# Table of work function and mean nearest-neighbour distance for films with (010) faces

With Quantum ESPRESSO 7.5, the work function and mean nearest-neighbour distance were computed at the PBEsol level for 11 films with (010) faces, which are collected in the following table.

| crystal | crystal structure | film | work function (eV) | mean nearest-neighbour distance (Å) |
|---|---|---|---|---|
| Pd2RhIr(010) | C2/m | 5.4 Å | 5.078 | 2.561 |
| Ta2W3(010) | Fmmm | 9.1 Å | 4.888 | 2.719 |
| NiPtRu2(010) | Cm | 8.0 Å | 4.810 | 2.510 |
| NiPtSi2(010) | Pmc2_1 | 11.6 Å | 4.778 | 2.312 |
| TiSiGe(010) | C2/c | 4.2 Å | 4.573 | 2.527 |
| CoNiGe2(010) | Pmc2_1 | 11.7 Å | 4.459 | 2.300 |
| Mo2Si3Ge(010) | Amm2 | 4.6 Å | 4.313 | 2.516 |
| TiTaAl3Co(010) | Amm2 | 7.3 Å | 4.306 | 2.533 |
| TaNb2C3(010) | Immm | 8.9 Å | 3.630 | 2.125 |
| ZrHf3N4(010) | C2/m | 6.4 Å | 3.449 | 2.148 |
| HfTaNbC3(010) | Imm2 | 4.5 Å | 3.297 | 2.159 |

In general, a larger work function goes with a larger mean nearest-neighbour distance in this table, although the relation does not hold for every pair. An exception to this tendency is NiPtSi2(010): its work function is larger than that of TiTaAl3Co(010) (4.778 eV against 4.306 eV), yet its mean nearest-neighbour distance is smaller (2.312 Å against 2.533 Å). Of all entries, Ta2W3(010) has the largest mean nearest-neighbour distance, at 2.719 Å, and TaNb2C3(010) the smallest, at 2.125 Å.